For 8 crystals of three elements, the maximum atomic spin moment, density and volume per atom given below were obtained from LDA calculations performed with CP2K 2026.2. Unlike the other columns, the mean atomic mass is determined by the formula alone and is not a result of the calculations.

| crystal | structure | max. spin moment of an atom (μB) | density (g/cm³) | mean atomic mass (u) | volume per atom (Å³) |
|---|---|---|---|---|---|
| CdNiO2 | R-3m | 1.43 | 8.0 | 50.78 | 10.475 |
| MnFe3N | Pm-3m | 3.72 | 7.6 | 47.30 | 10.280 |
| CrSnTe3 | R-3 | 3.42 | 6.5 | 110.70 | 28.152 |
| MnCdTe2 | R3m | 4.71 | 5.6 | 105.64 | 31.527 |
| NaMnAs | P4/nmm | 3.66 | 4.6 | 50.95 | 18.203 |
| MnCrB8 | C2/m | 0.53 | 4.5 | 19.34 | 7.062 |
| Fe3PO7 | R3m | 4.15 | 4.1 | 28.23 | 11.369 |
| MgMnO2 | P3m1 | 4.71 | 3.8 | 27.81 | 12.253 |

- The data suggest that the mean atomic mass is generally higher in crystals whose volume per atom is larger.
- Not all crystals follow this pattern. The volume per atom is larger for MgMnO2 (12.253 Å³) than for CdNiO2 (10.475 Å³), whereas the mean atomic mass of MgMnO2 (27.81 u) is lower than that of CdNiO2 (50.78 u).
- Separating the 3 crystals that contain oxygen from the others gives mean values of the volume per atom of 11.366 Å³ and 19.045 Å³, respectively.
- The volume per atom ranges from 7.062 Å³ for MnCrB8 to 31.527 Å³ for MnCdTe2.